For 18 crystals of four elements, the formation energy, longitudinal speed of sound and Debye temperature were calculated with PET-OMat-S+D3(BJ) in UPET. The results are listed in the table below.

| crystal | formation energy (eV/atom) | longitudinal speed of sound (km/s) | elastic Debye temperature (K) |
|---|---|---|---|
| Cd3Hg3Te4S2 (Pm) | -0.26 | 3.0 | 146.55 |
| AlGa3Cd2Se8 (C2) | -0.64 | 3.6 | 225.48 |
| YAgTeS (Pmm2) | -1.12 | 3.7 | 238.52 |
| In4Sb2AsP (P-42m) | -0.07 | 3.8 | 214.36 |
| AlGa4InSb6 (R3) | -0.06 | 3.9 | 232.74 |
| Ag2BiSbS4 (C2/m) | -0.31 | 3.9 | 224.69 |
| Mg2Ge2Sb3As (C2) | -0.04 | 3.9 | 221.62 |
| GaIn2As2P (I-4m2) | -0.20 | 4.4 | 264.60 |
| ScCd2CuS4 (I-42m) | -0.93 | 4.5 | 209.48 |
| Ti2GaPt2Sb (I-42d) | -0.81 | 4.7 | 297.95 |
| Al2In4As3P3 (Cm) | -0.26 | 4.8 | 296.30 |
| MgZnSi2As4 (I-4) | -0.19 | 5.3 | 341.71 |
| Ca2Mg4Se3S3 (P2/c) | -1.68 | 6.1 | 437.76 |
| AlGaInN3 (C2/m) | -0.39 | 7.1 | 623.06 |
| YScInN3 (Cmmm) | -1.26 | 7.1 | 593.84 |
| Si2Ge3SnN8 (Pm) | -0.42 | 7.2 | 536.98 |
| YAl2InN4 (P2/m) | -1.00 | 7.8 | 682.12 |
| Y2ScAlN4 (P2/m) | -1.67 | 8.0 | 674.64 |

With some exceptions, the crystals with higher Debye temperatures are also those with higher longitudinal speeds of sound. YAgTeS and ScCd2CuS4 run against this tendency. Although the Debye temperature of YAgTeS is higher, 238.52 K as against 209.48 K, its longitudinal speed of sound (3.7 km/s) is lower than that of ScCd2CuS4 (4.5 km/s). The Debye temperature is highest for YAl2InN4 (682.12 K) and lowest for Cd3Hg3Te4S2 (146.55 K). Averaged over the 5 crystals that contain nitrogen, the Debye temperature is 622.13 K, compared with 257.83 K for the rest.